The Young's modulus and lattice parameter a of 9 crystals with the Heusler structure were calculated with r2SCAN, using the unnamed plane-wave code, and are given in the table. The mean atomic mass column comes from the formula, not from the calculations.

| crystal | mean atomic mass (u) | Young's modulus (GPa) | a (Å) |
|---|---|---|---|
| LiSc2Co | 38.9 | 67.63 | 6.414 |
| TiBeCo2 | 43.7 | 314.56 | 5.543 |
| CrGaCo2 | 59.9 | 245.79 | 5.674 |
| MnNi2Ge | 61.2 | 99.26 | 5.767 |
| LiGa2Rh | 62.3 | 111.64 | 6.007 |
| V2FeMo | 63.4 | 307.49 | 5.903 |
| V2FeW | 85.4 | 313.92 | 5.924 |
| AlRu2W | 103.2 | 156.14 | 6.091 |
| RuWGe2 | 107.5 | 95.97 | 6.132 |

On the whole, lattice parameter a runs against Young's modulus: the higher the Young's modulus, the smaller the lattice parameter a, with exceptions. One exception: the Young's modulus of V2FeW is higher than that of CrGaCo2, 313.92 GPa against 245.79 GPa, yet its lattice parameter a, 5.924 Å, is larger than 5.674 Å. Of all entries, TiBeCo2 has the highest Young's modulus, 314.56 GPa, and LiSc2Co the lowest Young's modulus, 67.63 GPa.